## Calculated birefringence, electronic permittivity and elastic constant C11 of crystals that contain thorium

For 6 crystals that contain thorium, this entry gives birefringence, electronic permittivity and elastic constant C11 as obtained from PBEsol calculations in the unnamed plane-wave code.

\begin{tabular}{lrrr}
\hline
crystal & birefringence, extraordinary less ordinary index & electronic relative permittivity & C11 (GPa) \\
\hline
ThGeO4 (I4\_1/amd) & 0.08 & 4.043 & 290.9 \\
ThSiO4 (I4\_1/amd) & 0.06 & 3.781 & 315.0 \\
ThNa2F6 (P-62m) & 0.05 & 2.400 & 72.2 \\
ThK2F6 (P-62m) & 0.04 & 2.372 & 69.0 \\
ThRb2F6 (P-62m) & 0.03 & 2.416 & 67.7 \\
ThCs2F6 (P-62m) & 0.03 & 2.568 & 65.2 \\
\hline
\end{tabular}

The elastic constant C11 and the birefringence mostly rise together in this table. Compared with ThGeO4, ThSiO4 has a higher elastic constant C11, 315.0 GPa against 290.9 GPa. Even so, its birefringence of 0.06 is lower than that of ThGeO4, 0.08.